### Calculated change in volume per atom and gap between filled and empty levels of point defects in crystals that contain carbon

The 8 point defects in crystals that contain carbon in the table below are compared by their change in volume per atom and gap between filled and empty levels, which were computed with the unnamed code at the r2SCAN+rVV10 level.

```
crystal  crystal structure                                                              defect  change in volume (%)  gap between filled and empty levels (eV)
C                     R-3m                                                             6.25% S                 8.190                                       0.0
SiC                 P6_3mc                                                            16.7% Mo                 4.024                                       0.0
Y2CN2O2           P6_3/mmc                                          Al-doped, cell of 42 atoms                 2.591                                       0.0
CuCSN                  R3m                                          Ge-doped, cell of 52 atoms                 1.131                                       0.5
Y2C3N6                C2/m                                          Se-doped, cell of 33 atoms                 5.027                                       1.1
TiSiC2                 R3m  Hf-doped, −1% biaxial strain in the (0001) plane, cell of 64 atoms                 0.387                                       1.5
RbCOF3              P2_1/c                                           N-doped, cell of 24 atoms                 1.129                                       1.7
HgCN2               P2_1/c                                          Zn-doped, cell of 32 atoms                -2.937                                       2.2
```

At 8.190 %, the change in volume per atom of C with 6.25% S is the largest in the table, whereas Zn-doped HgCN2 has the smallest change in volume per atom, with -2.937 %. In most cases, the crystals with a larger gap between filled and empty levels are the ones whose change in volume per atom is smaller, so the two properties tend to change in opposite directions. One exception can be seen when comparing Se-doped Y2C3N6 with Al-doped Y2CN2O2. Although Se-doped Y2C3N6 has the larger gap between filled and empty levels (1.1 eV against 0.0 eV), its change in volume per atom of 5.027 % is larger than that of Al-doped Y2CN2O2, which is 2.591 %.